The table lists the change in volume per atom and distance to the site's neighbours of 15 point defects in crystals that contain phosphorus, calculated with GFN1-xTB in tblite 0.8.0.

```
crystal,crystal structure,defect,change in volume (%),mean distance to neighbours (Å)
In4As3P,R3m,"C-doped, cell of 32 atoms",-3.6,2.28
B6PN5,P31m,16.7% C,-2.0,1.62
Ga2InP3,Cm,"11.1% Mg, −3.6% biaxial strain in the (11-20) plane",-0.2,2.40
Al2GaInAsP3,Cm,"Zn-doped, cell of 48 atoms",0.6,2.51
Al5GaAs2P4,P3m1,"In-doped, cell of 48 atoms",0.7,2.62
AlGaAsP,Pmm2,12.5% Zn,0.8,2.54
Al6As5P,P3m1,"In-doped, cell of 36 atoms",1.0,2.66
Al5GaP6,C222,10% Si,1.0,2.31
AlGaIn4P6,P3m1,"Se-doped, cell of 36 atoms",1.1,2.59
Al3AsP2,P3m1,"Se-doped, cell of 48 atoms",1.8,2.51
GaP,I-4m2,"12.5% Sn, +2.4% biaxial strain in the (001) plane",1.9,2.60
AlP,zinc blende,"Cd-doped, cell of 32 atoms",2.0,2.70
Al3As2P,Imm2,"Cd-doped, cell of 30 atoms",2.2,2.69
AlIn5P6,P-4m2,"Te-doped, cell of 24 atoms",3.1,2.85
Al2GaInP4,P-4m2,25% Bi,13.2,2.68
```

The extremes of the change in volume per atom were 13.2 % for Al2GaInP4 with 25% Bi and -3.6 % for C-doped In4As3P. In general, a larger change in volume per atom went together with a larger distance to the site's neighbours, although not in every case. The comparison of Se-doped Al3AsP2 with In-doped Al5GaAs2P4 ran counter to this: a change in volume per atom of 1.8 % against 0.7 % came with a distance to the site's neighbours of 2.51 Å against 2.62 Å, so the distance to the site's neighbours of Se-doped Al3AsP2 was smaller. The mean change in volume per atom was 2.5 % among the 11 crystals that contain aluminium and -1.0 % among the others.